# Table of density and mean nearest-neighbour distance: crystals that contain tellurium

The table lists the density and mean nearest-neighbour distance of 18 crystals that contain tellurium, calculated with vdW-DF-cx in VASP. Mean atomic mass comes from the formula, not from the calculations.

```
crystal     structure  mean atomic mass (u)  density (g/cm³)  mean nearest-neighbour distance (Å)
Pt3Te5Se           R3                144.69             10.1                                2.649
CrAuTe2         P-3m1                126.04              9.2                                2.808
Bi2Te2O          R-3m                137.83              8.5                                2.815
Bi2Te2Se         R-3m                150.43              7.8                                3.061
Bi2Te2S          R-3m                141.04              7.6                                3.011
BiSbTe2          P3m1                146.48              7.4                                3.067
CrCuTe2         P-3m1                 92.69              7.4                                2.757
Zn2TeSe        P4/mmm                 84.33              6.7                                2.755
Ge2As2Te5       P-3m1                103.68              6.4                                2.901
GeSb2Te3S         R3m                104.43              6.2                                2.888
LiSbTe2          R-3m                 95.97              5.8                                3.003
GaInTe2        P6_3mc                109.94              5.6                                2.690
In4Te2SeS        P3m1                103.19              5.5                                2.723
In4TeSe2S        P3m1                 97.11              5.4                                2.676
AlGa2InTe4       P3m1                 98.96              5.2                                2.636
Zn2TeS            R3m                 72.60              5.1                                2.410
Zn5TeS4           R3m                 58.27              4.6                                2.353
Al4TeSe2S        P3m1                 53.19              3.5                                2.481
```

Crystals with a higher mean atomic mass mostly have a larger mean nearest-neighbour distance as well. The trend fails for Pt3Te5Se against LiSbTe2. With the higher mean atomic mass (144.69 u against 95.97 u), Pt3Te5Se has the smaller mean nearest-neighbour distance (2.649 Å against 3.003 Å).